For 8 crystals with the fluorite structure, the table gives density and volume per atom. The values come from PBE calculations that I run in VASP 6.6.1. No calculation goes into the mean atomic mass. The formula fixes it.

| crystal | density (g/cm³) | mean atomic mass (u) | volume per atom (Å³) |
|---|---|---|---|
| CO2 | 3.21 | 14.7 | 7.6 |
| GaH2 | 4.27 | 23.9 | 9.3 |
| SbH2 | 5.61 | 41.3 | 12.2 |
| InAs2 | 5.85 | 88.2 | 25.1 |
| CdO2 | 6.16 | 48.1 | 13.0 |
| HfC2 | 8.97 | 67.5 | 12.5 |
| ReF2 | 10.11 | 74.7 | 12.3 |
| SbSe2 | 5.65 | 93.2 | 27.4 |

The volume per atom is largest for SbSe2, at 27.4 Å³, and smallest for CO2, at 7.6 Å³. As a rule, though not a strict one, a crystal with a higher mean atomic mass also has a larger volume per atom. Compare ReF2 with CdO2. The mean atomic mass is 74.7 u for ReF2 and 48.1 u for CdO2. The volume per atom is 12.3 Å³ and 13.0 Å³. So ReF2 has the higher mean atomic mass and yet the smaller volume per atom.